## Outward shift of the neighbours and maximum shift of a host atom of titanium vacancies in crystals that contain oxygen

For 8 titanium vacancies in crystals that contain oxygen I calculated outward shift of the neighbours and maximum shift of a host atom with SevenNet-l3i5. The runs were done in SevenNet, and the results are in the table.

| crystal | crystal structure | defect | mean outward shift of neighbours (Å) | max. shift of a host atom (Å) |
|---|---|---|---|---|
| Y2Ti2O7 | Fd-3m | Ti vacancy, cell of 43 atoms | 0.235 | 0.4 |
| TiSi3O8 | P2/m | Ti vacancy, cell of 47 atoms | 0.089 | 0.3 |
| TiO2 | P4_2/mnm | Ti vacancy, cell of 23 atoms | 0.124 | 0.2 |
| Ti3AlO6 | R3 | Ti vacancy (site 1 of 3), cell of 39 atoms | 0.156 | 0.2 |
| TiGeO4 | F-43m | Ti vacancy, cell of 23 atoms | -0.090 | 0.1 |
| SrTiO3 | I4/mcm | Ti vacancy, cell of 39 atoms | 0.107 | 0.2 |
| Ti3GeO8 | Immm | Ti vacancy (site 1 of 2), cell of 35 atoms | 0.134 | 0.2 |
| BaTiO3 | P4mm | Ti vacancy, −2.4% biaxial strain in the (001) plane, cell of 29 atoms | 0.229 | 0.7 |

Of all entries, the Ti vacancy in Y2Ti2O7 has the largest outward shift of the neighbours, at 0.235 Å. The Ti vacancy in TiGeO4 has the smallest, at -0.090 Å. As a rule, maximum shift of a host atom and outward shift of the neighbours go up together here: a larger maximum shift of a host atom mostly comes with a larger outward shift of the neighbours. The Ti vacancy in TiSi3O8 and the Ti vacancy in Ti3AlO6 do not fit the tendency. The maximum shift of a host atom of the Ti vacancy in TiSi3O8 is larger (0.3 Å against 0.2 Å), while its outward shift of the neighbours is smaller (0.089 Å against 0.156 Å).